# Mean nearest-neighbour distance and surface energy of films with (100) faces

The table below lists the mean nearest-neighbour distance and surface energy of 10 films with (100) faces, calculated with PET-OMAD-S in UPET 0.3.1.

```
crystal       crystal structure    film  mean nearest-neighbour distance (Å)  surface energy (J/m²)
WMoN2(100)                 Imm2   5.7 Å                                 2.07                    1.9
Ca3Hg2(100)              P4/mbm   8.4 Å                                 3.09                    0.7
ZrAl3(100)               I4/mmm   4.0 Å                                 2.75                    1.7
WMoSi4(100)                C2/m  12.2 Å                                 2.57                    2.5
WGe2(100)                I4/mmm   8.3 Å                                 2.64                    2.1
K2Au3(100)                 Immm   7.3 Å                                 2.93                    0.5
InAu3(100)                 Pmmn   9.4 Å                                 2.90                    0.8
Pt2SiGe(100)             Pmn2_1   7.3 Å                                 2.40                    1.5
Sn(100)                  I4/mmm   6.0 Å                                 3.09                    0.4
TaAs(100)                I4_1md   5.1 Å                                 2.57                    2.5
```

As a rule, though not without exceptions, crystals whose surface energy is higher have a smaller mean nearest-neighbour distance. One departure from the trend involves WGe2(100) and Pt2SiGe(100): WGe2(100) has the higher surface energy of the two (2.1 J/m² versus 1.5 J/m²) but the larger mean nearest-neighbour distance (2.64 Å versus 2.40 Å). A further exception is found for WMoSi4(100) and WMoN2(100). Although WMoSi4(100) has the higher surface energy (2.5 J/m² against 1.9 J/m²), its mean nearest-neighbour distance is larger than that of WMoN2(100) (2.57 Å against 2.07 Å).